**Volume per atom, minimum direct gap and density of crystals of space group R-3m that contain chlorine, computed values**

For 7 crystals of space group R-3m that contain chlorine, the volume per atom, minimum direct gap and density given here were obtained from PBE+D3(BJ) calculations carried out with GPAW 26.7.0. The mean atomic mass listed in the table is not a result of the calculations but follows directly from the chemical formula.

```
crystal,volume per atom (Å³),minimum direct gap (eV),mean atomic mass (u),density (g/cm³)
Cd2I3Cl,33.50,1.91,106.8,5.3
LiICl2,31.01,1.91,51.2,2.7
BaHgCl2F2,25.67,2.31,74.5,4.8
CdCl2,24.85,3.63,61.1,4.1
BaCdCl2F2,24.49,3.17,59.8,4.1
MgCl2,21.99,5.57,31.7,2.4
ZnCl2,21.02,4.33,45.4,3.6
```

There is a general tendency for the volume per atom to be smaller in crystals whose minimum direct gap is larger. CdCl2 and BaCdCl2F2 go against this: CdCl2 has the larger minimum direct gap of the two (3.63 eV against 3.17 eV), yet its volume per atom is larger (24.85 Å³ against 24.49 Å³).